For this table we took 13 crystals of space group R3m that contain tellurium and ran r2SCAN calculations in VASP to get their mean nearest-neighbour distance and density. We did not compute the mean atomic mass. We just read it off the chemical formula.

```
crystal      mean nearest-neighbour distance (Å)  mean atomic mass (u)  density (g/cm³)
NbAg3TeS3                                 2.4470                  80.0             4.66
ZnInAsTe                                  2.5407                  95.7             5.55
ZnBe2Cd2Te5                               2.5690                  94.6             5.47
LiAlTe2                                   2.5893                  72.3             4.02
Zn4CdTe4Se                                2.6100                  96.3             5.59
Mg2TeSe                                   2.6309                  63.8             3.56
ZnCd4Te4Se                                2.7265                 110.4             5.63
CdHg6Te4Se3                               2.7555                 147.4             7.43
Cd5Te4Se                                  2.7822                 115.1             5.63
Cd3Hg2Te5                                 2.8418                 137.6             6.46
HgCdTe2                                   2.8421                 142.1             6.66
CdSnTe2                                   2.8949                 121.6             5.01
Cd3Sn2Te4Se                               3.0342                 116.4             6.75
```

For mean nearest-neighbour distance, the range ran from 2.4470 Å for NbAg3TeS3 up to 3.0342 Å for Cd3Sn2Te4Se. There was a rough trend: a larger mean nearest-neighbour distance tended to come with a higher mean atomic mass. Mg2TeSe and ZnInAsTe were among the cases that broke the trend. With 2.6309 Å, Mg2TeSe had a mean nearest-neighbour distance that was larger than the 2.5407 Å of ZnInAsTe, and still its mean atomic mass of 63.8 u was lower than the 95.7 u of ZnInAsTe.